# Calculated bulk modulus, shear modulus and lattice parameter c of crystals of space group P1 that contain lead

Here you find 6 crystals of space group P1 that contain lead with their bulk modulus, shear modulus and lattice parameter c, each calculated with PET-MAD-S 1.6 in UPET.

```
crystal       bulk modulus (GPa)  shear modulus (GPa)  c (Å)
Si4Ge4SnPb3                   55                   25   7.42
Zn2Pb2SbAsP2                  55                   27   7.30
ZnBePb2As4                    56                   31   8.29
Si4Ge4Sn3Pb                   58                   31   7.29
Si3Ge5SnPb                    63                   38   7.13
Si10Ge5Pb                     76                   45   7.92
```

Of all entries, ZnBePb2As4 shows the largest lattice parameter c (8.29 Å) and Si3Ge5SnPb the smallest (7.13 Å). Knowing the lattice parameter c of a crystal here tells you little about its bulk modulus.